The following table contains 10 point defects in crystals that contain manganese. For each, the outward shift of the neighbours and maximum shift of a host atom were computed with MACE-MPA-0 in MACE.

| crystal | crystal structure | defect | mean outward shift of neighbours (Å) | max. shift of a host atom (Å) |
|---|---|---|---|---|
| MnSiO4 | Cmmm | Si vacancy, cell of 35 atoms | 0.120 | 0.17 |
| Mn2Ni3Pt3 | P4mm | Mn-on-Ni antisite (next to 4 Mn, 6 Ni and 2 Pt), cell of 32 atoms | 0.017 | 0.11 |
| MnAlGe | P4/nmm | Mn-on-Al antisite, cell of 24 atoms | -0.030 | 0.08 |
| NaMnAs | P4/nmm | Na-on-As antisite, cell of 24 atoms | 0.149 | 0.27 |
| Cs2MnNiI6 | P-3m1 | I vacancy, cell of 29 atoms | 0.361 | 0.55 |
| Mn2CoSi | F-43m | Mn vacancy (next to 4 Mn and 4 Si), cell of 31 atoms | -0.108 | 0.12 |
| MnCoNi6 | P4/mmm | Ni vacancy (next to 4 Mn and 8 Ni), cell of 31 atoms | -0.026 | 0.11 |
| MnNi3 | Cu3Au type | Mn vacancy, cell of 31 atoms | -0.037 | 0.04 |
| Mn3Fe5 | Im-3m | Fe vacancy (next to 2 Fe and 6 Mn), cell of 31 atoms | -0.087 | 0.09 |
| LiMg6MnO8 | P4/mmm | O vacancy (next to 4 Mg and 2 Mn), cell of 31 atoms | 0.100 | 0.15 |

- The maximum shift of a host atom ranges from 0.04 Å for the Mn vacancy in MnNi3 to 0.55 Å for the I vacancy in Cs2MnNiI6.
- Crystals with a larger maximum shift of a host atom tend to have a larger outward shift of the neighbours as well, although the relation is not strict.
- One departure from the trend concerns the Mn vacancy in Mn2CoSi and the Mn-on-Al antisite in MnAlGe. With a maximum shift of a host atom of 0.12 Å, the Mn vacancy in Mn2CoSi lies above the Mn-on-Al antisite in MnAlGe at 0.08 Å, but its outward shift of the neighbours, -0.108 Å, is smaller than that of the Mn-on-Al antisite in MnAlGe, -0.030 Å.